### Computed values of electron affinity, ionisation energy and minimum direct gap: sheets that contain sulfur

Listed below are 14 sheets that contain sulfur with their electron affinity, ionisation energy and minimum direct gap, as obtained from optB88-vdW calculations in CP2K. The calculations used structures previously relaxed with PBE+D3(BJ).

```
crystal,form,electron affinity (eV),ionisation energy (eV),minimum direct gap (eV)
HfTiS4,2 layers,6.012,6.37,0.4
Hf2Se3S,3 layers,5.294,5.90,0.6
BiSbS3,3 layers,5.514,6.19,0.7
BiSbTe2S,"turned 180°, Te over Sb",4.492,5.15,0.7
TiSn2S6,2 layers,6.177,6.71,0.9
ZrHfS4,3 layers,5.692,6.74,1.0
Hf3SeS5,2 layers,5.354,6.33,1.1
ZrHf2S6,2 layers,5.627,6.75,1.2
InS,"parallel, S over In",5.123,6.41,1.3
ZrHfSn2S8,2 layers,5.596,6.84,1.5
WMo2Se4S2,single layer,3.961,5.59,1.6
WMo2S6,single layer,4.240,6.06,1.8
WS2,single layer,4.001,5.93,1.9
PtS2,single layer,4.710,6.53,1.9
```

Of all entries, TiSn2S6 has the largest electron affinity, 6.177 eV, and WMo2Se4S2 the smallest electron affinity, 3.961 eV. Where the electron affinity is larger, the ionisation energy is mostly higher as well. An exception is BiSbS3: its electron affinity is larger than that of PtS2 (5.514 eV against 4.710 eV), but its ionisation energy is lower (6.19 eV against 6.53 eV). Among the 3 crystals that contain tungsten, the electron affinity averages 4.067 eV. The other crystals average 5.417 eV.